Calculated values only: volume per atom and density of 12 crystals of space group R-3m that contain tellurium, obtained with VASP at the PBE level. Unlike the other columns, the mean atomic mass needs no calculation, only the formula.

```
crystal	mean atomic mass (u)	volume per atom (Å³)	density (g/cm³)
ScAgTe2	102	27.1	6.2
Be5Te2	43	17.8	4.0
MgCd2Te3	105	29.7	5.9
AsTe2	110	29.2	6.3
Bi2Te3	160	36.6	7.3
TiSn2Te4	114	38.4	4.9
ZnPtP2Te3	101	24.8	6.7
PbTe2	154	34.0	7.5
ScGaTe3	99	34.3	4.8
Na3Te2	65	31.3	3.4
Te3O2	83	23.5	5.9
MgTe4	107	33.5	5.3
```

Crystals with a higher mean atomic mass mostly have a larger volume per atom as well, though not in every case. AsTe2 and ScGaTe3 go against this: AsTe2 has the higher mean atomic mass (110 u against 99 u), yet its volume per atom is smaller, 29.2 Å³ against 34.3 Å³.